## Volume per atom and density of crystals that contain tin

Let's look at 10 crystals that contain tin. We use MACE with MACE-MPA-0 to calculate their volume per atom and density, and the table sums them up.

```
crystal    structure  volume per atom (Å³)  density (g/cm³)
K2SnCl6       P4/mnc                 30.36              2.5
SnSeS             Cc                 31.27              4.1
MgSnO2         P-6m2                 15.48              4.7
BaSn2PbS4       C2/m                 28.13              5.2
GeSn            Imm2                 29.06              5.5
SrCdSnH2        P3m1                 19.12              5.6
Ge2SnSe3        C2/m                 24.22              5.7
CdCu2SnO4       P312                 14.55              6.0
NiCuAgSn       F-43m                 15.40              9.4
Hf3SnO8         Cmmm                 10.98              9.9
```

Density and volume per atom tend to pull in opposite directions here: a higher density usually comes with a smaller volume per atom. GeSn breaks this: its density is 5.5 g/cm³ against 4.7 g/cm³ for MgSnO2, so it has the higher density, yet its volume per atom of 29.06 Å³ is larger than the 15.48 Å³ of MgSnO2. Why is GeSn denser than MgSnO2 when its volume per atom is larger? It comes down to mass. The mean atomic mass of GeSn is 95.7 u, while that of MgSnO2 is 43.8 u, and density is mass over volume per atom. GeSn and SrCdSnH2 have almost the same density, 5.5 g/cm³ and 5.6 g/cm³, but their volume per atom differs clearly: 29.06 Å³ against 19.12 Å³. The 3 crystals that contain oxygen have a mean volume per atom of 13.67 Å³, and the others have one of 25.37 Å³.